**Table of maximum gap near the Fermi level and change in volume per atom for lead-doped crystals**

For 14 lead-doped crystals, the table gives the maximum gap near the Fermi level and change in volume per atom as calculated with rVV10 in the unnamed code.

| crystal | crystal structure | defect | max. gap near the Fermi level (eV) | change in volume (%) |
|---|---|---|---|---|
| BN | P6_3/mmc | Pb-doped, cell of 48 atoms | 2.84 | 27.74 |
| Ga2SnI6 | R3 | Pb-doped, cell of 36 atoms | 1.64 | 0.23 |
| Sb2S3 | Pnma | Pb-doped, cell of 40 atoms | 1.18 | 0.12 |
| Bi4Se3S3 | Pm | Pb-doped, cell of 40 atoms | 1.14 | 0.20 |
| BiS2 | C2/m | Pb-doped, cell of 36 atoms | 0.89 | -0.08 |
| GeS2 | P4_2/nmc | Pb-doped, cell of 54 atoms | 0.50 | 1.30 |
| HgSe | P3_221 | Pb-doped, cell of 24 atoms | 0.48 | 0.53 |
| GeBi4Te7 | P-3m1 | Pb-doped, cell of 36 atoms | 0.38 | -0.16 |
| SiBi4Te7 | P-3m1 | Pb-doped, cell of 48 atoms | 0.36 | -0.21 |
| Sb2TeSe2 | R3m | Pb-doped, cell of 35 atoms | 0.33 | 0.52 |
| GeSb2Te2Se2 | R3m | Pb-doped, cell of 28 atoms | 0.26 | -0.08 |
| GeSb2Te4 | R3m | Pb-doped, cell of 28 atoms | 0.24 | 1.91 |
| Bi2Sb2Te5S | Cm | Pb-doped, cell of 30 atoms | 0.22 | 0.32 |
| InSe | R3m | Pb-doped, cell of 28 atoms | 0.21 | 1.92 |

In the table, Pb-doped BN has the largest change in volume per atom, at 27.74 %, and Pb-doped SiBi4Te7 has the smallest change in volume per atom, at -0.21 %. The change in volume per atom does not follow the maximum gap near the Fermi level in any evident way in this table.